A comparison of crystals that contain cadmium by bulk modulus, density, volume per atom and longitudinal speed of sound

The table below lists the bulk modulus, density, volume per atom and longitudinal speed of sound of 14 crystals that contain cadmium, all of which I calculated with PW91 in SIESTA 5.4.2.

| crystal | bulk modulus (GPa) | density (g/cm³) | volume per atom (Å³) | longitudinal speed of sound (km/s) |
|---|---|---|---|---|
| ZnCd2Te3 (I-4m2) | 33.4 | 5.45 | 34.20 | 3.0 |
| Mg2CdSb2 (P-3m1) | 41.8 | 4.84 | 27.74 | 3.2 |
| CdTe (zinc blende) | 41.5 | 5.50 | 36.24 | 3.3 |
| HgCdSe2 (P3m1) | 54.1 | 6.62 | 29.55 | 3.3 |
| MgCdTe2 (P3m1) | 36.4 | 4.54 | 35.85 | 3.4 |
| Cd3TeSeS (P3m1) | 46.4 | 5.21 | 30.57 | 3.5 |
| CdSe (zinc blende) | 47.9 | 5.43 | 29.24 | 3.6 |
| CdSe (wurtzite) | 52.0 | 5.43 | 29.27 | 3.6 |
| ZnCd2Se3 (I-4m2) | 51.0 | 5.25 | 27.76 | 3.7 |
| CdHgS2 (P3m1) | 63.8 | 6.04 | 25.93 | 3.8 |
| CdSe (rock salt) | 63.1 | 6.73 | 23.62 | 3.9 |
| CdS (zinc blende) | 55.6 | 4.68 | 25.62 | 4.1 |
| ZnCd2S3 (I-4m2) | 60.8 | 4.43 | 24.15 | 4.5 |
| CdO (rock salt) | 133.2 | 7.85 | 13.58 | 5.1 |

- When I compared the longitudinal speed of sound with the bulk modulus, a higher longitudinal speed of sound was most of the time linked to a higher bulk modulus.
- For CdSe (zinc blende) and HgCdSe2, the relation is reversed. The longitudinal speed of sound of CdSe (zinc blende) is higher (3.6 km/s against 3.3 km/s), but its bulk modulus is lower (47.9 GPa against 54.1 GPa).
- Of all the crystals in the table, CdO has the highest longitudinal speed of sound (5.1 km/s) and ZnCd2Te3 the lowest (3.0 km/s).
- I split the table into the 4 crystals that contain tellurium and the rest. The first group has a mean longitudinal speed of sound of 3.3 km/s, the second one of 3.9 km/s.